The table lists the distance to the site's neighbours and maximum atomic spin moment of 10 point defects in crystals that contain cobalt. All values were calculated with PBEsol in VASP 6.6.1.

```
crystal     crystal structure                      defect  mean distance to neighbours (Å)  max. spin moment of an atom (μB)
TiCoSi                  P-62m                    16.7% Ru                             2.65                              0.03
Li2NbCo3O8             P6_3mc  Sn-doped, cell of 28 atoms                             2.07                              0.33
Fe9Co7                  Pm-3m                    5.56% Mn                             2.43                              2.70
Al3CoCuIr                P4mm  Ga-doped, cell of 24 atoms                             2.59                              0.38
YCo4B                  P6/mmm  Hf-doped, cell of 36 atoms                             3.01                              1.38
Co                        fcc  Pd-doped, cell of 27 atoms                             2.51                              1.66
Fe2Co3Ni3               P-4m2                    8.33% Al                             2.50                              2.67
AlCo                CsCl type                      25% Ni                             2.46                              0.23
Co2NiCu                  Pmm2                      25% Pt                             2.52                              1.68
MnCoNi3Pt3               P4mm                    8.33% Fe                             2.58                              3.38
```

Sort the crystals by distance to the site's neighbours. The maximum atomic spin moment then rises and falls without a clear trend. Hf-doped YCo4B has the largest distance to the site's neighbours in the table, 3.01 Å. The smallest distance to the site's neighbours belongs to Sn-doped Li2NbCo3O8, with 2.07 Å.